The table lists shear modulus and Debye temperature for 15 crystals of space group P4/mmm. All values were calculated with LDA in GPAW 26.7.0.

```
crystal    shear modulus (GPa)  elastic Debye temperature (K)
TiTaC2                   239.4                         732.00
Ga2NiRu                   87.2                         425.04
Ta3Nb                     60.9                         258.86
Ca2ZrPbO6                 72.1                         492.22
NbMo3                    115.2                         448.50
NbW3                     133.2                         371.63
Al2CuIr                   85.2                         414.43
HfIr                      69.1                         253.79
HfTaC2                   230.1                         592.33
Al2CoRu                  120.6                         583.85
ZrHfGe2                   53.8                         304.47
Sr2ZrPbO6                 81.2                         477.31
Ba2ZrPbO6                 87.7                         459.95
ZrTaCN                   204.7                         633.71
CaTaNO2                  127.3                         603.13
```

The shear modulus is highest for TiTaC2 (239.4 GPa) and lowest for ZrHfGe2 (53.8 GPa). Sorted by Debye temperature, the crystals show a mostly rising shear modulus. A crystal with a higher Debye temperature usually has a higher shear modulus. Ca2ZrPbO6 and NbW3 break the trend. The Debye temperature is higher for Ca2ZrPbO6 (492.22 K) than for NbW3 (371.63 K). The shear modulus is lower for Ca2ZrPbO6 (72.1 GPa) than for NbW3 (133.2 GPa). 3 crystals contain carbon. Their mean shear modulus is 224.7 GPa. For the others it is 91.1 GPa. HfTaC2 and CaTaNO2 have nearly the same Debye temperature, 592.33 K and 603.13 K. Their shear modulus differs clearly: 230.1 GPa against 127.3 GPa. Series with one element moving down a group: Ca2ZrPbO6 72.1 GPa, Sr2ZrPbO6 81.2 GPa, Ba2ZrPbO6 87.7 GPa. The shear modulus rises at each step.